Change in volume per atom and distance to the site's neighbours of point defects in crystals that contain tellurium

This page collects calculated change in volume per atom and distance to the site's neighbours for 10 point defects in crystals that contain tellurium. The calculations used PBE in Quantum ESPRESSO.

```
crystal,crystal structure,defect,change in volume (%),mean distance to neighbours (Å)
SrTe,rock salt,"I-doped, cell of 32 atoms",-0.346,3.467
Ca3TeC,Pm-3m,12.5% As,-1.158,3.455
Sn2TeSe,R-3m,12.5% I,1.965,3.334
MgCdTe2,P3m1,"Cl-doped, cell of 36 atoms",0.631,3.045
SnPbTeS,R3m,"As-doped, cell of 28 atoms",-1.718,3.007
ZnTe,zinc blende,"In-doped, cell of 32 atoms",2.599,2.940
Cr5Te8,P-3m1,10% V,-0.357,2.823
CsLaZnTe3,Cmcm,25% Al,1.104,2.703
Zn3HgTe2S2,P3m1,25% Cl,4.300,2.598
Hg6TeSe2S3,P3m1,16.7% P,-0.488,2.552
```

The table shows no clear link between change in volume per atom and distance to the site's neighbours. The largest distance to the site's neighbours in the table belongs to I-doped SrTe, at 3.467 Å. The smallest belongs to Hg6TeSe2S3 with 16.7% P, at 2.552 Å. The 3 crystals that contain sulfur have a mean distance to the site's neighbours of 2.719 Å. The others average 3.110 Å.